**Change in volume per atom and distance to the site's neighbours for a set of point defects in crystals that contain gallium**

Listed are 17 point defects in crystals that contain gallium together with their change in volume per atom and distance to the site's neighbours. The values were calculated in UPET 0.3.1 with PET-OMat-S.

```
crystal      crystal structure                                                               defect  change in volume (%)  mean distance to neighbours (Å)
AlGa2AsN2                 P3m1                                                                25% O                12.404                             2.16
AlGa3O6                     R3                                           Cd-doped, cell of 40 atoms                 3.947                             2.24
AlGa2AsP2                 P3m1                                                             12.5% Sn                 3.378                             2.60
AlGa3As2P2                  Cm                                           Pb-doped, cell of 32 atoms                 2.334                             2.70
Li3Ga2                    R-3m                                           Sn-doped, cell of 35 atoms                 2.151                             2.96
GaAlAs2                    R3m                                           Sn-doped, cell of 28 atoms                 2.098                             2.65
Al2GaB2N5                  R3m                                                              6.67% C                 1.570                             1.52
Al3GaP4                 Pmn2_1                                                             8.33% Sn                 1.246                             2.53
GaCuSe2                  I-42d  Mn-doped, −1.6% biaxial strain in the (001) plane, cell of 32 atoms                 1.051                             2.48
GaN                zinc blende                                            C-doped, cell of 32 atoms                 0.857                             1.96
GaInSb2                   P3m1                                           Sn-doped, cell of 36 atoms                 0.425                             2.87
ScAlGa2N4                 P3m1                                           Zr-doped, cell of 32 atoms                 0.343                             2.05
GaP                   wurtzite                                                             12.5% Zn                -0.006                             2.37
Al3Ga3AsN5                  Cm                                                             11.1% Zn                -0.049                             2.06
Ga2O3                     C2/m                                                             12.5% Ni                -0.179                             2.04
Ga2In4SbAs5               P3m1                                                               20% Si                -0.684                             2.59
GaCuTe2                    R3m                                                                25% P                -9.820                             2.42
```

- No consistent relation between the distance to the site's neighbours and the change in volume per atom can be seen in these data.
- Of the crystals listed, 9 contain aluminium. Their change in volume per atom averages 3.030 %, while the remaining crystals average -0.776 %.
- The change in volume per atom ranges from -9.820 % for GaCuTe2 with 25% P to 12.404 % for AlGa2AsN2 with 25% O.